For 12 crystals of two elements, the table gives the Fermi velocity and density of states near the Fermi level as calculated with PBE. The calculations were run in GPAW 26.7.0. The structures used here come from an earlier relaxation with r2SCAN, not with the method used for these values. The mean atomic mass in the table is not a result of the calculations. It follows directly from the formula.

```
crystal    structure  mean atomic mass (u)  mean Fermi velocity (×10⁵ m/s)  DOS within 0.2 eV of the Fermi level (states/eV per atom)
NbN        rock salt                 53.46                            8.18                                                      0.498
MoN        NiAs type                 54.98                            6.71                                                      0.485
SnS         P4_2/mmc                 75.38                            4.64                                                      0.527
HfSi2       fluorite                 78.22                            5.19                                                      0.752
InAs       NiAs type                 94.87                            7.73                                                      0.395
InAs       rock salt                 94.87                            8.39                                                      0.575
PtSi       CsCl type                111.58                            9.84                                                      0.328
PtSi     zinc blende                111.58                            9.56                                                      0.407
LaTe       rock salt                133.25                            6.08                                                      0.735
CaHg3     Cu3Au type                160.46                            8.38                                                      0.481
ZrHg3     Cu3Au type                173.25                            3.75                                                      0.871
HfW           P4/mmm                181.17                            4.77                                                      1.018
```

- The lowest Fermi velocity belongs to ZrHg3, at 3.75 ×10⁵ m/s. The highest belongs to PtSi (CsCl type), at 9.84 ×10⁵ m/s.
- Crystals with a higher density of states near the Fermi level mostly have a lower Fermi velocity.
- Compare InAs (rock salt) and MoN: the density of states near the Fermi level is higher for InAs (rock salt) (0.575 states/eV per atom, against 0.485 states/eV per atom), but the Fermi velocity is higher (8.39 ×10⁵ m/s, against 6.71 ×10⁵ m/s).